## The band gap, volume per atom and lattice parameter c of crystals of space group P31m that contain tin

We look at the band gap, volume per atom and lattice parameter c of 9 crystals of space group P31m that contain tin. The numbers are calculated, not measured. The method is PBE, and the program is GPAW 26.7.0. Keep in mind that PBE usually underestimates band gaps relative to measurement. Measured volumes are usually slightly smaller than those from PBE. So measured densities are usually slightly higher.

| crystal | band gap (eV) | volume per atom (Å³) | c (Å) |
|---|---|---|---|
| SiGe6Sn5 | 0.0 | 28.340 | 7.070 |
| MgZn3Sn2Se3S3 | 0.7 | 26.000 | 7.670 |
| Mg2Zn3SnSe3S3 | 0.8 | 24.671 | 7.063 |
| PtSn2 | 0.0 | 23.371 | 5.636 |
| Si9GeSn2 | 0.2 | 23.000 | 6.626 |
| Si5Sn | 0.3 | 22.679 | 6.595 |
| Mg3SiSn2N6 | 0.0 | 13.134 | 5.460 |
| Mg3Si2SnN6 | 0.4 | 12.016 | 5.376 |
| Si5SnC6 | 2.5 | 11.371 | 5.208 |

SiGe6Sn5 has the largest volume per atom here, 28.340 Å³. Si5SnC6 has the smallest, 11.371 Å³. Crystals with a larger lattice parameter c mostly have a larger volume per atom as well. This is a tendency, not a strict rule. One exception is MgZn3Sn2Se3S3 against SiGe6Sn5. MgZn3Sn2Se3S3 has the larger lattice parameter c (7.670 Å against 7.070 Å). Yet its volume per atom is smaller: 26.000 Å³ against 28.340 Å³. Split the table into two groups. The 6 crystals that contain silicon average 18.423 Å³ in volume per atom. The rest average 24.681 Å³.